**Crystals of two elements: shear modulus and elastic constant C33**

Below are shear modulus and elastic constant C33 of 10 crystals of two elements. All values come from PET-OMAD-S calculations in UPET.

| crystal | shear modulus (GPa) | C33 (GPa) |
|---|---|---|
| Si3C (P-4m2) | 75 | 246 |
| BN (wurtzite) | 361 | 1008 |
| TaSi2 (P6_422) | 127 | 391 |
| V2In (I4/mmm) | 69 | 208 |
| La2S3 (P-3m1) | 17 | 61 |
| SiC3 (P-4m2) | 244 | 686 |
| ZrAg (P4/nmm) | 45 | 155 |
| Ta8Au (I4/mmm) | 49 | 233 |
| Si2Ge (P-3m1) | 47 | 158 |
| Ag4Au (R-3m) | 39 | 194 |

The highest elastic constant C33 is found for BN and the lowest elastic constant C33 for La2S3, at 1008 GPa and 61 GPa. A higher elastic constant C33 generally goes with a higher shear modulus in this set. Ta8Au departs from this. Its elastic constant C33 is higher than that of V2In (233 GPa against 208 GPa), yet its shear modulus is lower (49 GPa against 69 GPa).